For this exercise we took 10 crystals that contain cadmium and calculated their longitudinal speed of sound and shear modulus with PET-OMAD-S+D3(BJ), using UPET. The results are in the table.

```
crystal             longitudinal speed of sound (km/s)  shear modulus (GPa)
Mg2Cd2Te3Se (Fmm2)                                 3.4                   11
InCd2AgSe4 (I-42m)                                 3.6                   14
Cd3TeSeS (Pmm2)                                    3.6                   14
MgZn2CdTe4 (Pm)                                    3.6                   17
Cd6TeSe3S2 (P3m1)                                  3.6                   14
Cd4Se3S (P-43m)                                    3.7                   13
Zn2Cd4Se3S3 (P3m1)                                 4.0                   18
CdS (wurtzite)                                     4.1                   15
Mg3Cd5S8 (Pm)                                      4.6                   15
MgZn2CdS4 (Pm)                                     5.0                   23
```

When we sorted the crystals by shear modulus, the longitudinal speed of sound mostly rose along with it: where the shear modulus was higher, the longitudinal speed of sound was usually higher too. Not all crystals followed this. Compared with Cd4Se3S, MgZn2CdTe4 had a higher shear modulus, 17 GPa against 13 GPa, and still a lower longitudinal speed of sound, 3.6 km/s against 3.7 km/s. Looking down the longitudinal speed of sound column, we found the largest value for MgZn2CdS4 (5.0 km/s) and the smallest for Mg2Cd2Te3Se (3.4 km/s).